# Minimum direct gap and ionisation energy of films with (110) faces

For this exercise we take 19 films with (110) faces and tabulate their minimum direct gap and ionisation energy, values that were calculated with r2SCAN using VASP 6.6.1. We start from structures that had already been relaxed with PBEsol.

| crystal | crystal structure | film | minimum direct gap (eV) | ionisation energy (eV) |
|---|---|---|---|---|
| LiMgSb(110) | half-Heusler | 6.7 Å | 0.55 | 3.14 |
| Sc4AlN5(110) | I4/mmm | 4.4 Å | 1.17 | 3.54 |
| BaTe(110) | rock salt | 19.7 Å | 1.59 | 4.08 |
| Sn4Pb2Te3Se3(110) | P2/m | 11.3 Å | 0.37 | 4.61 |
| In5Sb2As3(110) | – | 11 Å, Sb at the surface | 0.76 | 4.66 |
| SiGe(110) | zinc blende | 7.8 Å, H-capped | 1.49 | 4.74 |
| YbH2(110) | Pnma | 7.4 Å | 3.30 | 4.87 |
| InAs(110) | – | 11 Å, As at the surface | 1.00 | 5.09 |
| AlSb(110) | zinc blende | 8.7 Å | 1.49 | 5.11 |
| GaAs(110) | zinc blende | 8.0 Å | 1.62 | 5.20 |
| MgGeAs2(110) | I-42d | 6.3 Å | 0.61 | 5.33 |
| MgSiN2(110) | – | 10 Å, Mg at the surface | 3.33 | 5.54 |
| GaP(110) | zinc blende | 11.5 Å | 2.03 | 5.56 |
| ZnO(110) | zinc blende | 9.7 Å | 1.55 | 6.20 |
| CdS(110) | zinc blende | 12.4 Å | 1.97 | 6.24 |
| CaCl2(110) | fluorite | 9.4 Å | 5.30 | 6.61 |
| MoSnO4(110) | I4_1md | 4.7 Å | 3.12 | 6.88 |
| Lu2Si2O7(110) | C2/m | 10.6 Å | 4.71 | 6.93 |
| NaLiCl2(110) | P4/mmm | 10.7 Å | 6.23 | 7.08 |

Broadly speaking, the crystals with a higher ionisation energy are also those with a larger minimum direct gap, though the link is a tendency rather than a rule. A case that runs against it is MgGeAs2(110), whose ionisation energy of 5.33 eV exceeds the 4.08 eV of BaTe(110), while its minimum direct gap of 0.61 eV is smaller than the value for BaTe(110), 1.59 eV.